# Calculated electron affinity, band gap and ionisation energy for single layers that contain sulfur

Each row is one of 7 single layers that contain sulfur, with its calculated electron affinity, band gap and ionisation energy. The method was LAK, and the program was VASP 6.6.1. All crystal structures had been relaxed with PBE before these calculations.

```
crystal,electron affinity (eV),band gap (eV),ionisation energy (eV)
ZrPb3S8,6.69,0.37,7.06
ZrTiPt2S8,5.38,1.06,6.43
ZrHf3S8,5.09,1.81,6.91
Bi2S3,5.09,1.74,6.83
Sc4Se3S3,4.90,2.12,7.01
WMoTe2S2,3.61,1.40,5.01
Ge2SeS,3.05,1.69,4.74
```

The electron affinity ranges from 3.05 eV for Ge2SeS to 6.69 eV for ZrPb3S8. Crystals with a larger electron affinity tend to have a higher ionisation energy. ZrTiPt2S8 and Sc4Se3S3 go against this. ZrTiPt2S8 has the larger electron affinity (5.38 eV against 4.90 eV) but the lower ionisation energy (6.43 eV against 7.01 eV). The mean electron affinity is 5.72 eV for the 3 crystals that contain zirconium, and 4.16 eV for the rest.